This table covers 11 point defects in crystals that contain niobium. The maximum shift of a host atom, density of states near the Fermi level and outward shift of the neighbours shown for each were computed with PBE+D3(BJ), and the runs were done in VASP.

| crystal | crystal structure | defect | max. shift of a host atom (Å) | DOS within 0.4 eV of the Fermi level (states/eV per atom) | mean outward shift of neighbours (Å) |
|---|---|---|---|---|---|
| NbW3SeS7 | P3m1 | Se-on-S antisite (site 2 of 7), cell of 36 atoms | 0.04 | 0.19 | 0.04 |
| NbMo3S8 | Pmm2 | S vacancy (site 3 of 4), cell of 23 atoms | 0.07 | 0.21 | −0.05 |
| NbMoSe2S2 | P3m1 | Nb vacancy, cell of 23 atoms | 0.14 | 0.26 | 0.03 |
| HfNbS4 | P-3m1 | Hf-on-Nb antisite, cell of 24 atoms | 0.03 | 0.29 | 0.03 |
| NbWMo2S8 | Pmm2 | S-on-Mo antisite (site 1 of 2), cell of 24 atoms | 0.06 | 0.38 | 0.04 |
| NbW3Se4S4 | Pm | S-on-W antisite (site 1 of 3), cell of 24 atoms | 0.16 | 0.39 | 0.05 |
| NbSnSe2S2 | P3m1 | Sn-on-Se antisite (next to 3 Nb), cell of 24 atoms | 0.30 | 0.41 | 0.22 |
| NbAs2 | I4/mmm | As-on-Nb antisite, cell of 27 atoms | 0.20 | 0.44 | 0.06 |
| NbTeSe | Cm | Te vacancy (site 1 of 3), cell of 26 atoms | 0.16 | 0.47 | 0.08 |
| NbW3S8 | Pmm2 | W vacancy (site 3 of 3), cell of 23 atoms | 0.09 | 0.56 | 0.02 |
| NbW2MoSe8 | Pmm2 | W vacancy (site 1 of 2), cell of 23 atoms | 0.05 | 0.62 | −0.04 |

The maximum shift of a host atom spans from 0.03 Å for the Hf-on-Nb antisite in HfNbS4 to 0.30 Å for the Sn-on-Se antisite in NbSnSe2S2. There is a tendency for the maximum shift of a host atom and the outward shift of the neighbours to rise together, so a larger maximum shift of a host atom usually comes with a larger outward shift of the neighbours. The trend does not hold for the S vacancy in NbMo3S8 and the Hf-on-Nb antisite in HfNbS4. With 0.07 Å against 0.03 Å, the S vacancy in NbMo3S8 has the larger maximum shift of a host atom, and still its outward shift of the neighbours, at −0.05 Å, is smaller than that of the Hf-on-Nb antisite in HfNbS4, at 0.03 Å.